Net spin moment per atom and volume per atom of selected crystals that contain cobalt

For 16 crystals that contain cobalt we give the net spin moment per atom and volume per atom. All values were computed with PBEsol using the unnamed plane-wave code.

```
crystal       structure  net moment per atom (μB)  volume per atom (Å³)
Ba2CoCu2S2O2     I4/mmm                       0.2                  16.3
HfCoPt6          P4/mmm                       0.0                  15.0
Ti4Al3CoCu8      P4/mmm                       0.2                  13.1
Co2Pd2SiGe        P-6m2                       0.2                  12.7
Co3NiCu8Ag4        P3m1                       0.3                  12.6
FeCoRuGe           R-3m                       1.2                  12.2
Mg2CdCo3O6           R3                       0.8                  12.1
Al3CoNiRh          P4mm                       0.1                  12.1
Co12Pd3Ir         P-6m2                       1.3                  11.6
Fe2Co3Pt           Pmm2                       1.7                  11.6
Co10NiRh5            Pm                       1.3                  11.6
Mn2CoNiP2        P2_1/m                       0.8                  10.9
MnFeCoNi5        P4/mmm                       1.2                  10.7
Fe2Co3Ni3          Fmmm                       1.5                  10.6
MnCo4Ni3          P-4m2                       1.4                  10.6
Mn3CoB4              Pm                       0.7                   7.9
```

The volume per atom ranges from 7.9 Å³ for Mn3CoB4 to 16.3 Å³ for Ba2CoCu2S2O2. There is a general tendency for the volume per atom to decrease as the net spin moment per atom increases. Compare Fe2Co3Pt with Mn3CoB4: the net spin moment per atom is 1.7 μB and 0.7 μB respectively, so Fe2Co3Pt has the larger net spin moment per atom, yet its volume per atom is larger (11.6 Å³ against 7.9 Å³). The 4 crystals that contain manganese have a mean volume per atom of 10.0 Å³. The others average 12.6 Å³.